Crystals that contain tin: calculated refractive index at 589 nm and refractive index at 193 nm

Gathered in the table are 15 crystals that contain tin, together with their refractive index at 589 nm and refractive index at 193 nm as calculated with VASP using PBEsol.

| crystal | structure | refractive index at 589 nm | refractive index at 193 nm |
|---|---|---|---|
| SnSe | rock salt | 4.610 | 1.3 |
| Li8GeSnO8 | Amm2 | 1.894 | 2.1 |
| SiSnAs2 | I-42d | 3.998 | 0.9 |
| ZnIn2SnSb4 | Amm2 | 4.076 | 0.7 |
| ZnIn2SnSb4 | Pmm2 | 3.925 | 0.7 |
| CdSnP2 | P-4m2 | 3.455 | 1.2 |
| CdCu2SnSe4 | I-42m | 3.013 | 1.8 |
| SnPbO3 | cubic perovskite | 2.718 | 2.0 |
| SrCaSn2O6 | P4/mmm | 2.180 | 2.4 |
| ZnIn2SnSb4 | I-42m | 3.780 | 0.7 |
| Sn2PN3 | P2_1 | 3.440 | 2.0 |
| Cu2ZnSnS4 | Ama2 | 2.769 | 2.1 |
| Ag3Au3Sn2 | Pmm2 | 2.060 | 1.2 |
| ZrGe2SnO6 | P4/mmm | 3.349 | 1.6 |
| Mg2Ag4GeSnSe8 | C2 | 2.466 | 1.9 |

- Li8GeSnO8 has the lowest refractive index at 589 nm in the table, 1.894, whereas that of SnSe, 4.610, is the highest.
- Taken together, the entries show the refractive index at 193 nm falling as the refractive index at 589 nm grows in most cases, so that a higher refractive index at 589 nm mostly goes with a lower refractive index at 193 nm.
- One pair that goes against it is Sn2PN3 and Ag3Au3Sn2. Although Sn2PN3 has the higher refractive index at 589 nm, 3.440 compared with 2.060, its refractive index at 193 nm of 2.0 is higher than the 1.2 of Ag3Au3Sn2.
- A similar exception appears for SnSe and ZnIn2SnSb4 (I-42m). Here SnSe shows the higher refractive index at 589 nm (4.610 versus 3.780), and yet the refractive index at 193 nm of SnSe, 1.3, is higher than the 0.7 obtained for ZnIn2SnSb4 (I-42m).
- Although the refractive indices at 589 nm of CdSnP2 (3.455) and Sn2PN3 (3.440) are almost equal, their refractive indices at 193 nm differ markedly, at 1.2 and 2.0.

Whether all of these crystals can be made is not something calculations of this kind can settle, and some of them exist only on paper.